Distance to the site's neighbours and density of states near the Fermi level across a set of point defects in crystals that contain titanium

This section collects the distance to the site's neighbours and density of states near the Fermi level of 10 point defects in crystals that contain titanium. Every value was obtained from HSE06 calculations carried out in the unnamed code.

\begin{tabular}{lrrrr}
\hline
crystal & crystal structure & defect & mean distance to neighbours (Å) & DOS within 0.4 eV of the Fermi level (states/eV per atom) \\
\hline
Ti2N & rutile & 6.25\% V & 2.015 & 0.3 \\
Ti2O & CdI2 type & S-doped, cell of 27 atoms & 2.261 & 0.3 \\
TiC & rock salt & Cl-doped, cell of 54 atoms & 2.347 & 0.1 \\
TiS & WC type & Sn-doped, cell of 36 atoms & 2.629 & 0.2 \\
TiRu & CsCl type & Nb-doped, cell of 32 atoms & 2.659 & 0.2 \\
TiSe & NiAs type & Te-doped, cell of 36 atoms & 2.721 & 0.4 \\
Ti5Se4 & I4/m & I-doped, cell of 27 atoms & 2.769 & 0.5 \\
Ti3Au & Pm-3n & 25\% Ni & 2.775 & 0.7 \\
TiPt8 & I4/mmm & 4.17\% Au & 2.802 & 0.7 \\
Ti5Sn3 & P6\_3/mcm & Hf-doped, cell of 32 atoms & 3.220 & 0.5 \\
\hline
\end{tabular}

On the whole, the density of states near the Fermi level follows the distance to the site's neighbours, with crystals of larger distance to the site's neighbours mostly showing a higher density of states near the Fermi level. The trend does not hold for every pair. For Cl-doped TiC the distance to the site's neighbours is 2.347 Å, larger than the 2.015 Å of Ti2N with 6.25% V, but the density of states near the Fermi level of Cl-doped TiC is 0.1 states/eV per atom, which is lower than the 0.3 states/eV per atom found for Ti2N with 6.25% V. Among all entries, the largest distance to the site's neighbours is found for Hf-doped Ti5Sn3 and the smallest distance to the site's neighbours for Ti2N with 6.25% V, with values of 3.220 Å and 2.015 Å respectively.